### Crystals that contain tellurium: Fermi velocity, band gap and density

This table holds calculated values of the Fermi velocity, band gap and density for 9 crystals that contain tellurium. The calculations were done in Quantum ESPRESSO at the PBEsol level.

<table>
<tr><th>crystal</th><th>structure</th><th>mean Fermi velocity (×10⁵ m/s)</th><th>band gap (eV)</th><th>density (g/cm³)</th></tr>
<tr><td>Hg2TeSe</td><td>R-3m</td><td>6.72</td><td>0.00</td><td>10.096</td></tr>
<tr><td>CrAuTe2</td><td>P-3m1</td><td>5.27</td><td>0.00</td><td>9.221</td></tr>
<tr><td>PbTe</td><td>WC type</td><td>5.18</td><td>0.00</td><td>8.284</td></tr>
<tr><td>ZnCdTe2</td><td>R-3m</td><td>5.86</td><td>0.00</td><td>7.249</td></tr>
<tr><td>GaTe</td><td>rock salt</td><td>12.08</td><td>0.00</td><td>6.745</td></tr>
<tr><td>LaTe</td><td>NiAs type</td><td>3.92</td><td>0.00</td><td>6.651</td></tr>
<tr><td>YTe</td><td>rock salt</td><td>8.35</td><td>0.00</td><td>6.414</td></tr>
<tr><td>AgInTe2</td><td>R3m</td><td>3.88</td><td>0.00</td><td>5.966</td></tr>
<tr><td>AlTe</td><td>rock salt</td><td>10.41</td><td>0.00</td><td>5.309</td></tr>
</table>

Hg2TeSe has the highest density of the table, 10.096 g/cm³. At the other end is AlTe, with 5.309 g/cm³. In this table, the Fermi velocity and the density show no clear relation to each other.